For 11 crystals of space group Cmmm that contain oxygen I have put together the band gaps below. None of these numbers are measured. They come from HSE06 calculations run in VASP. The crystal structures themselves had been relaxed beforehand with a different method, LDA. I should add that the mean atomic mass was not calculated in the runs. You get it from the formula alone.

```
crystal     mean atomic mass (u)  band gap (eV)
TiSiO4                     23.32           2.73
SiGeO4                     27.45           5.46
NbAlO4                     30.65           2.88
ZrTiO4                     33.85           3.70
TiSnO4                     38.43           3.51
ZrSnO4                     45.66           4.06
HfTiO4                     48.39           3.73
SiPbO4                     49.88           1.83
Hf3TiO8                    59.28           4.32
HfSnO4                     60.20           4.29
ZrTi2Pb3O9                 63.50           3.24
```

In this table the band gap and the mean atomic mass show no clear relation to each other.